Listed below are 7 crystals of two elements. For each, the density and transverse speed of sound were calculated with vdW-DF3-opt2, using Quantum ESPRESSO.

\begin{tabular}{lrr}
\hline
crystal & density (g/cm³) & transverse speed of sound (km/s) \\
\hline
MgB2 (P6/mmm) & 2.670 & 6.803 \\
Si5Sn (I-4m2) & 3.193 & 3.976 \\
ZnO (rock salt) & 6.833 & 3.149 \\
Zr3C2 (P-3m1) & 6.396 & 3.112 \\
CuO (rock salt) & 7.104 & 2.276 \\
CdSe (zinc blende) & 5.477 & 1.599 \\
HgSe (zinc blende) & 7.760 & 1.240 \\
\hline
\end{tabular}

The largest value of the transverse speed of sound is 6.803 km/s, for MgB2. The smallest is 1.240 km/s, for HgSe. As a rule, a higher density comes with a lower transverse speed of sound. The trend is clear but not strict. Against the trend, the transverse speed of sound of ZnO is higher than that of CdSe, at 3.149 km/s against 1.599 km/s. This holds although the density of ZnO is higher, at 6.833 g/cm³ against 5.477 g/cm³.